**Films that contain silicon and their net spin moment per atom, work function and density of states near the Fermi level**

This covers 8 films that contain silicon. For each one the table gives net spin moment per atom, work function and density of states near the Fermi level, calculated with RPBE in SIESTA 5.4.2. All crystal structures come from an earlier relaxation with PBE.

| crystal | crystal structure | film | net moment per atom (μB) | work function (eV) | DOS within 0.2 eV of the Fermi level (states/eV per atom) |
|---|---|---|---|---|---|
| MnSi(001) | P2_13 | 4.5 Å | 1.167 | 4.12 | 0.61 |
| LaMnSi2(001) | Cmcm | 4.0 Å | 0.917 | 3.07 | 0.58 |
| CaMnSi(100) | P4/nmm | 9.8 Å | 0.804 | 2.71 | 0.78 |
| VPtSi(110) | half-Heusler | 8.2 Å | 0.327 | 4.15 | 0.70 |
| VCo2Si(110) | Heusler | 8.0 Å | 0.292 | 4.27 | 0.74 |
| ZrHfTi2Si4(010) | – | 10 Å, Zr at the surface | 0.106 | 3.31 | 0.61 |
| HfTi2NbSi4(010) | – | 10 Å, Nb at the surface | 0.077 | 3.76 | 0.64 |
| HfTi2TaSi4(010) | – | 10 Å, Ta at the surface | 0.059 | 3.94 | 0.65 |

I looked for a relation between net spin moment per atom and density of states near the Fermi level. In this table there isn't a clear one. Of these crystals, 3 contain manganese. Their mean net spin moment per atom is 0.963 μB, against 0.172 μB for the rest.